The table covers 16 crystals of three elements. Their maximum atomic spin moments were not measured but calculated, using r2SCAN as implemented in VASP 6.6.1. Mean atomic masses were taken from the formulas, not from the calculations.

```
crystal   structure  mean atomic mass (u)  max. spin moment of an atom (μB)
Al2Ni9Ge      P-3m1                  54.6                             0.276
LaNi4Au       P-6m2                  95.1                             0.373
TiCu2O4      spinel                  34.1                             0.654
NiBiO3          R3m                  63.1                             1.031
HfV3O8         C222                  38.3                             1.171
Fe2MoB4        Immm                  35.8                             1.399
Co6NiAg       P-6m2                  65.0                             1.927
VCo2Ge2      I4/mmm                  62.8                             2.182
Co2GeO4      spinel                  36.4                             2.666
V2CoO4       spinel                  32.1                             2.673
Co2As2O7       C2/m                  34.5                             2.716
Ca2Cr2O5     P4/mmm                  29.3                             2.761
Ca2Mn3O8       C2/m                  28.7                             2.865
CrBO3          R-3c                  22.2                             2.903
Cr2FeO4      spinel                  32.0                             3.557
NaMnO2         C2/m                  27.5                             3.708
```

The maximum atomic spin moment was largest for NaMnO2 and smallest for Al2Ni9Ge, with values of 3.708 μB and 0.276 μB. Where the maximum atomic spin moment was larger, the mean atomic mass was mostly lower. VCo2Ge2 and TiCu2O4 did not fit this. The maximum atomic spin moment of VCo2Ge2 was larger (2.182 μB against 0.654 μB), but its mean atomic mass, 62.8 u, was higher than the 34.1 u of TiCu2O4. The 4 crystals that contain nickel had a mean maximum atomic spin moment of 0.902 μB, the others one of 2.438 μB.